# Computed work function, mean nearest-neighbour distance, surface energy and density of states near the Fermi level of films with (100) faces

For 6 films with (100) faces, the work function, mean nearest-neighbour distance, surface energy and density of states near the Fermi level were computed with SIESTA using PBE. The values are collected in the table below.

```
crystal       crystal structure    film  work function (eV)  mean nearest-neighbour distance (Å)  surface energy (J/m²)  DOS within 0.2 eV of the Fermi level (states/eV per atom)
W3Mo2(100)                 C2/m   7.0 Å                3.67                                 2.65                    3.6                                                      0.872
RbHg2(100)                 Imma   5.3 Å                1.66                                 3.22                    0.4                                                      0.394
Ni2Ge(100)                 Pnma   5.2 Å                4.49                                 2.39                    1.4                                                      0.842
NiSi(100)                  Pnma  10.2 Å                4.65                                 2.30                    2.2                                                      0.417
VPt3(100)                I4/mmm   3.8 Å                5.06                                 2.56                    2.3                                                      1.181
NiIrSi2(100)             Pmn2_1   5.2 Å                4.58                                 2.32                    2.1                                                      0.458
```

A higher density of states near the Fermi level generally goes along with a higher surface energy in this table. A comparison of Ni2Ge(100) with NiSi(100) runs the other way. With 0.842 states/eV per atom against 0.417 states/eV per atom, the density of states near the Fermi level of Ni2Ge(100) is higher, while its surface energy, 1.4 J/m² against 2.2 J/m², is lower. No crystal in the table exceeds W3Mo2(100) in surface energy (3.6 J/m²), and none falls below RbHg2(100) (0.4 J/m²).